**Calculated bulk modulus, volume per atom and minimum optical phonon frequency of crystals of the Cu3Au type**

Listed below are the bulk modulus, volume per atom and minimum optical phonon frequency of 11 crystals of the Cu3Au type, as calculated in Quantum ESPRESSO with PBEsol.

| crystal | bulk modulus (GPa) | volume per atom (Å³) | min. optical phonon at Γ (cm⁻¹) |
|---|---|---|---|
| AuSn3 | 71.9 | 23.590 | 14 |
| LaTl3 | 55.3 | 27.426 | 59 |
| ZnAu3 | 160.8 | 16.215 | 71 |
| NaZn3 | 47.5 | 16.662 | 75 |
| Zn3Au | 121.9 | 14.502 | 84 |
| YIn3 | 62.9 | 23.773 | 94 |
| Al3Ag | 91.9 | 16.386 | 97 |
| NbZn3 | 143.4 | 14.499 | 149 |
| TaCo3 | 272.6 | 11.563 | 175 |
| NiCu3 | 188.0 | 11.002 | 188 |
| HfAl3 | 110.8 | 16.661 | 200 |

In most cases, a larger volume per atom is accompanied by a lower bulk modulus. YIn3 departs from this tendency: its volume per atom is larger than that of NaZn3 (23.773 Å³ against 16.662 Å³), yet its bulk modulus is higher (62.9 GPa against 47.5 GPa). Of the crystals in the table, LaTl3 has the largest volume per atom (27.426 Å³) and NiCu3 the smallest (11.002 Å³).